The table lists the Fermi velocity and density of states near the Fermi level of 10 crystals of space group P-6m2, calculated with PW91 in SIESTA 5.4.2. Structural relaxation was performed with PBE before the property calculations. Unlike the other columns, the mean atomic mass follows from the chemical formula rather than from calculation.

| crystal | mean atomic mass (u) | mean Fermi velocity (×10⁵ m/s) | DOS within 0.2 eV of the Fermi level (states/eV per atom) |
|---|---|---|---|
| VMoN2 | 43.7 | 4.198 | 0.479 |
| ZrNbC2 | 52.0 | 2.941 | 0.712 |
| TiNbN2 | 42.2 | 3.579 | 0.474 |
| TaMoN2 | 76.2 | 4.682 | 0.465 |
| NbMoN2 | 54.2 | 4.783 | 0.456 |
| HfNbC2 | 73.9 | 2.995 | 0.695 |
| NbCrC2 | 42.2 | 2.993 | 0.582 |
| MnMoN2 | 44.7 | 1.632 | 0.570 |
| WMoN2 | 77.0 | 6.128 | 0.548 |
| TiNbC2 | 41.2 | 2.824 | 0.666 |

The Fermi velocity of WMoN2, 6.128 ×10⁵ m/s, is the maximum of the set. The minimum, 1.632 ×10⁵ m/s, belongs to MnMoN2. A higher Fermi velocity is mostly accompanied by a lower density of states near the Fermi level. HfNbC2 deviates from this trend: its Fermi velocity (2.995 ×10⁵ m/s) exceeds that of MnMoN2 (1.632 ×10⁵ m/s), yet its density of states near the Fermi level (0.695 states/eV per atom) is higher than that of MnMoN2 (0.570 states/eV per atom). A second exception is WMoN2 against TiNbN2: the Fermi velocity of WMoN2 is higher (6.128 ×10⁵ m/s against 3.579 ×10⁵ m/s), yet its density of states near the Fermi level is higher (0.548 states/eV per atom against 0.474 states/eV per atom). The Fermi velocity averages 2.938 ×10⁵ m/s over the 4 entries that contain carbon and 4.167 ×10⁵ m/s over all other entries. Along the series TiNbC2 2.824 ×10⁵ m/s, ZrNbC2 2.941 ×10⁵ m/s, HfNbC2 2.995 ×10⁵ m/s, the Fermi velocity increases at each step down the group.